The formation energy, volume per atom, density and net spin moment per atom of 7 crystals of three elements were computed with PBE. VASP was used for all runs, and the table shows the results.

```
crystal    structure  formation energy (eV/atom)  volume per atom (Å³)  density (g/cm³)  net moment per atom (μB)
Sc2InNi2      P4/mbm                       −0.53                  17.3             6.19                     0.000
Fe3TeO6           R3                       −1.07                  11.4             5.72                     0.418
TiNiO3           R-3                       −2.10                  10.2             5.01                     0.400
Ni3CuAg2        P3m1                        0.20                  13.5             9.32                     0.266
Zr2GaFe3    P6_3/mmc                       −0.39                  14.9             7.81                     0.601
MnCuSb         I-4m2                        0.09                  18.8             7.06                     0.000
Co3Pt3Mo2      P-4m2                       −0.06                  13.7            14.44                     0.352
```

As a tendency, the formation energy is higher in crystals whose density is higher. Zr2GaFe3 and MnCuSb go against this. Zr2GaFe3 has a higher density (7.81 g/cm³ against 7.06 g/cm³), yet its formation energy is lower (−0.39 eV/atom against 0.09 eV/atom). The formation energy is highest for Ni3CuAg2 (0.20 eV/atom) and lowest for TiNiO3 (−2.10 eV/atom).